### Mean nearest-neighbour distance, surface energy and ionisation energy for a set of films that contain zinc

The table below lists the mean nearest-neighbour distance, surface energy and ionisation energy of 15 films that contain zinc, as calculated with PBE in GPAW.

| crystal | crystal structure | film | mean nearest-neighbour distance (Å) | surface energy (J/m²) | ionisation energy (eV) |
|---|---|---|---|---|---|
| YZnAsO(100) | P4/nmm | 7.9 Å | 2.309 | 0.838 | 3.6 |
| CaZn2As2(11-20) | P-3m1 | 6.3 Å | 2.590 | 0.644 | 4.2 |
| ZnHg2Te3(010) | Imm2 | 13.7 Å | 2.728 | 0.121 | 5.0 |
| ZnGeN2(11-20) | P3m1 | 9.6 Å | 1.877 | 1.030 | 5.1 |
| ZnTe(10-10) | wurtzite | 11.3 Å | 2.618 | 0.215 | 5.2 |
| Zn3Te2S(100) | I-4m2 | 6.3 Å | 2.478 | 0.278 | 5.2 |
| ZnCd2Te3(100) | I-4m2 | 6.8 Å | 2.732 | 0.234 | 5.2 |
| ZnCd4Te5(100) | Imm2 | 9.2 Å | 2.741 | 0.204 | 5.3 |
| ZnGeP2(110) | I-42d | 7.8 Å | 2.325 | 0.733 | 5.3 |
| ZnHgSe2(10-10) | P6_3mc | 11.0 Å | 2.498 | 0.212 | 5.3 |
| MgZnO2(11-20) | R3m | 6.5 Å | 1.922 | 1.087 | 5.6 |
| Zn4TeSeS2(010) | Cm | 10.1 Å | 2.376 | 0.283 | 5.7 |
| ZnS(10-10) | P6_3mc | 16.7 Å | 2.307 | 0.523 | 5.8 |
| ZnCd2S3(100) | I-4m2 | 6.1 Å | 2.421 | 0.400 | 5.9 |
| ZnHgS2(11-20) | R3m | 8.1 Å | 2.365 | 0.207 | 5.9 |

The highest surface energy in the table belongs to MgZnO2(11-20) (1.087 J/m²), the lowest to ZnHg2Te3(010) (0.121 J/m²). The surface energy and the mean nearest-neighbour distance tend to move in opposite directions: where the surface energy is higher, the mean nearest-neighbour distance is mostly smaller.

CaZn2As2(11-20) and ZnHgS2(11-20) illustrate that the relation is not strict: CaZn2As2(11-20) has the higher surface energy of the two (0.644 J/m² against 0.207 J/m²), yet the larger mean nearest-neighbour distance (2.590 Å against 2.365 Å). Of the crystals listed, 6 contain tellurium. Their surface energy averages 0.223 J/m², while the remaining crystals average 0.630 J/m².